# Calculated surface energy, band gap and work function of films that contain hydrogen

This table holds calculated surface energy, band gap and work function for 8 films that contain hydrogen. I ran the calculations in GPAW at the PBEsol level.

| crystal | crystal structure | film | surface energy (J/m²) | band gap (eV) | work function (eV) |
|---|---|---|---|---|---|
| HfH2(100) | I4/mmm | 6.9 Å | 2.11 | 0.000 | 3.25 |
| Hf2HC(11-20) | R-3m | 6.5 Å | 2.97 | 0.000 | 3.50 |
| ZrCoH3(010) | Cmcm | 20.6 Å | 2.58 | 0.000 | 4.83 |
| NbH(001) | I4/mmm | 9.8 Å | 2.75 | 0.000 | 3.89 |
| NaMnH4(010) | Cmmm | 6.8 Å | 0.12 | 0.000 | 4.60 |
| LuH2(110) | fluorite | 8.8 Å | 1.42 | 0.000 | 1.99 |
| Li4RhH4(001) | I4/m | 4.0 Å | 0.70 | 0.000 | 3.07 |
| NiH(001) | rock salt | 11.0 Å | 1.56 | 0.000 | 4.94 |

The surface energy of Hf2HC(11-20), 2.97 J/m², is the highest in the table, and that of NaMnH4(010), 0.12 J/m², is the lowest. Knowing the work function of a crystal in this table tells little about its surface energy.